A table of elastic constant C13, transverse speed of sound and bulk modulus for crystals that contain tantalum

What follows is a table of 14 crystals that contain tantalum with their elastic constant C13, transverse speed of sound and bulk modulus, each value calculated with EAM in LAMMPS.

```
crystal,C13 (GPa),transverse speed of sound (km/s),bulk modulus (GPa)
TaAl6Cu (P4/mmm),74.99,2.18,86.9
TiTaCu (P4/nmm),97.36,2.00,106.5
TaCu2 (P6/mmm),87.53,2.06,137.6
Ta7Ni6 (R-3m),96.83,1.68,149.5
TiTaMo (P3m1),108.41,2.59,170.1
Ta8Au (I4/mmm),146.90,1.91,177.0
TaCo6Mo (P4/mmm),175.47,2.27,186.4
Ta2Co9W (R3m),139.04,1.98,212.4
Ti2TaW5 (I4/mmm),167.97,2.72,228.1
TiTaMo6 (P4/mmm),162.90,3.19,233.1
TaW3 (P4_2/mmc),137.64,2.49,240.5
Ta2Mo5 (I4/mmm),174.68,2.90,242.2
Ta4W5 (P-3m1),165.01,2.46,248.7
TaW6Mo (R-3m),190.29,2.81,287.0
```

The bulk modulus follows the elastic constant C13 fairly well, in the sense that crystals whose elastic constant C13 is higher mostly have a higher bulk modulus too. An example that does not follow the pattern is TaCo6Mo, whose elastic constant C13 of 175.47 GPa exceeds the 137.64 GPa of TaW3, while the bulk modulus of TaCo6Mo (186.4 GPa) is lower than that of TaW3 (240.5 GPa).